All values below are calculated results, not measurements: shear modulus, mean nearest-neighbour distance and formation energy of 10 crystals of space group I4_1/amd, obtained with MACE-MPA-0 using MACE.

| crystal | shear modulus (GPa) | mean nearest-neighbour distance (Å) | formation energy (eV/atom) |
|---|---|---|---|
| ThSiO4 | 61 | 1.7790 | -3.5410 |
| HfSiO4 | 105 | 1.7211 | -3.3709 |
| TiO2 | 56 | 1.9578 | -3.2089 |
| SiO2 | 144 | 1.7790 | -2.7160 |
| LaAsO4 | 36 | 1.8503 | -2.5596 |
| YSbO4 | 47 | 1.9712 | -2.4004 |
| Al2CoRu | 117 | 2.5128 | -0.6349 |
| BaLi4N2 | 21 | 2.1041 | -0.4034 |
| SrSi2 | 32 | 2.6088 | -0.3639 |
| CoCu | 72 | 2.5171 | 0.1540 |

Mean nearest-neighbour distance tends to follow formation energy: the entries with a higher formation energy mostly show a larger mean nearest-neighbour distance. HfSiO4 and ThSiO4 do not fit the tendency. The formation energy of HfSiO4 is higher (-3.3709 eV/atom against -3.5410 eV/atom), while its mean nearest-neighbour distance is smaller (1.7211 Å against 1.7790 Å). The largest mean nearest-neighbour distance in the table belongs to SrSi2 (2.6088 Å), the smallest to HfSiO4 (1.7211 Å).